**The minimum direct gaps of crystals of space group Fm-3m**

We calculated the minimum direct gaps for 11 crystals of space group Fm-3m with TASK in GPAW 26.7.0. The results are given in the table. The structures used here had first been relaxed with a different method, PBEsol. Only the mean atomic mass was independent of the calculations, being fixed by the formula of each crystal.

```
crystal    minimum direct gap (eV)  mean atomic mass (u)
Cs2PtI6                       0.99                 135.8
Cs2TeI6                       2.18                 128.3
Cs2SnI6                       0.71                 127.3
Rb2PtCl6                      2.45                  64.3
Cs2TiCl6                      2.98                  58.5
K2PtCl6                       2.36                  54.0
Cs2NaInF6                     8.29                  51.8
Na2PtCl6                      2.23                  50.4
K2LaCuCl6                     2.68                  49.3
Cs2NaYF6                     10.32                  49.2
Cs2NaScF6                     8.45                  44.8
```

The largest minimum direct gap in the table belonged to Cs2NaYF6, at 10.32 eV, while Cs2SnI6 had the smallest minimum direct gap, at 0.71 eV. As a rule, though not without exceptions, the crystals with the higher mean atomic mass were those with the smaller minimum direct gap. For Cs2TiCl6 compared with Na2PtCl6, the tendency was reversed. The mean atomic mass was 58.5 u against 50.4 u, while the minimum direct gap was 2.98 eV against 2.23 eV, so Cs2TiCl6 had the higher mean atomic mass and still the larger minimum direct gap. The series Na2PtCl6 2.23 eV, K2PtCl6 2.36 eV, Rb2PtCl6 2.45 eV replaced a single element by the next one down its group, and each replacement raised the minimum direct gap.